### Crystals of space group P-6 that contain nitrogen: mean nearest-neighbour distance and density

What follows is a table of 18 crystals of space group P-6 that contain nitrogen, each given with its mean nearest-neighbour distance and density. None of these figures was measured: they come from calculations with PBEsol, carried out in Quantum ESPRESSO 7.5.

| crystal | mean nearest-neighbour distance (Å) | density (g/cm³) |
|---|---|---|
| BaSrH3NO6 | 1.36 | 3.90 |
| V3Ga3N8 | 1.79 | 4.38 |
| NbAlN2 | 1.98 | 5.81 |
| ZrCrN2 | 1.99 | 6.74 |
| TiMoN2 | 2.01 | 7.00 |
| ZrMoN2 | 2.09 | 7.77 |
| NbMoN2 | 2.04 | 8.27 |
| NbRuN2 | 2.01 | 8.55 |
| Ta2NbV3N6 | 1.97 | 9.29 |
| TaAlN2 | 2.05 | 9.35 |
| ZrTa2Nb2MoN6 | 2.07 | 9.99 |
| ZrTaN2 | 2.10 | 10.31 |
| Ta2Nb2RuMoN6 | 2.05 | 10.38 |
| ZrWN2 | 2.09 | 10.91 |
| TaMoN2 | 2.05 | 11.57 |
| TiTaWN3 | 2.05 | 11.91 |
| Ta4NbVN6 | 2.06 | 12.11 |
| Ta2NbN3 | 2.07 | 12.25 |

The spread in density is bounded by BaSrH3NO6, at 3.90 g/cm³, and Ta2NbN3, at 12.25 g/cm³. As a rule, though not without exceptions, the density rises with the mean nearest-neighbour distance.

The tendency does not hold everywhere. For ZrMoN2, the mean nearest-neighbour distance is 2.09 Å, above the 2.05 Å of Ta2Nb2RuMoN6, but the density of ZrMoN2, 7.77 g/cm³, is lower than that of Ta2Nb2RuMoN6, 10.38 g/cm³. Also at odds with the trend are ZrTaN2 and Ta4NbVN6. The mean nearest-neighbour distance of ZrTaN2, 2.10 Å, is larger than that of Ta4NbVN6, 2.06 Å, whereas the density of ZrTaN2, 10.31 g/cm³, is lower than the 12.11 g/cm³ found for Ta4NbVN6. For the 9 members of the table that contain tantalum, the mean density comes to 10.80 g/cm³. The other crystals reach a mean of 7.04 g/cm³. Similar mean nearest-neighbour distances of 2.09 Å and 2.07 Å conceal a clear difference in density between ZrMoN2 and Ta2NbN3: 7.77 g/cm³ compared with 12.25 g/cm³. In the series ZrCrN2 6.74 g/cm³, ZrMoN2 7.77 g/cm³, ZrWN2 10.91 g/cm³, only one element changes, moving down a group of the periodic table, and the density rises at every step. These calculations do not reveal whether each crystal can be made in practice. Some of the structures considered here are purely hypothetical.